Table of entropy at 298 K and density for crystals of space group Cmmm

Calculations with PET-OMAD-S in UPET gave the entropy at 298 K and density shown here. The table contains 10 crystals of space group Cmmm.

| crystal | entropy at 298 K (J/(K·mol of atoms)) | density (g/cm³) |
|---|---|---|
| ScHfCo4Si4 | 23 | 7.2 |
| TiNbMo2 | 30 | 8.7 |
| TaMo | 33 | 14.1 |
| VMo | 27 | 8.6 |
| TaMo3 | 31 | 12.3 |
| Al3Ni5 | 25 | 6.9 |
| WMo | 31 | 15.0 |
| NbMo | 31 | 9.6 |
| TiSi3O8 | 11 | 4.3 |
| Al3Pd5 | 32 | 9.0 |

The highest entropy at 298 K in the table belongs to TaMo, at 33 J/(K·mol of atoms). The lowest belongs to TiSi3O8, at 11 J/(K·mol of atoms). A higher entropy at 298 K tends to go with a higher density. The rule does not hold for every pair.

Al3Pd5 and TaMo3 go against this tendency. Al3Pd5 has the higher entropy at 298 K of the two (32 J/(K·mol of atoms) against 31 J/(K·mol of atoms)). Yet its density is lower (9.0 g/cm³ against 12.3 g/cm³). Among the crystals, 6 contain molybdenum. Their mean entropy at 298 K is 30 J/(K·mol of atoms), against 23 J/(K·mol of atoms) for the rest.